We calculated the densities of states near the Fermi level of 9 crystals that contain germanium with TPSS, using VASP. The results are collected in the table. Before these calculations, all structures were relaxed with PBE. One column, the mean atomic mass, comes from the formula rather than from the calculations.

| crystal | mean atomic mass (u) | DOS within 0.2 eV of the Fermi level (states/eV per atom) |
|---|---|---|
| IrRuGe2 (Pmc2_1) | 109.64 | 0.403 |
| NiPdGe (P4/nmm) | 79.25 | 0.175 |
| Ni3PdSi2Ge2 (Pm) | 60.49 | 0.309 |
| PtGe (P2_13) | 133.86 | 0.301 |
| NiGe (Pnma) | 65.66 | 0.319 |
| TiGe2 (Fddd) | 64.38 | 0.367 |
| LaPd2Ge2 (I4/mmm) | 99.40 | 0.558 |
| PdPt3Si3Ge (Pm) | 106.07 | 0.252 |
| LaFe2Ge2 (I4/mmm) | 79.17 | 0.796 |

In this table, the density of states near the Fermi level and the mean atomic mass show no clear relation. The mean density of states near the Fermi level is 0.268 states/eV per atom for the 3 crystals that contain nickel and 0.446 states/eV per atom for all others.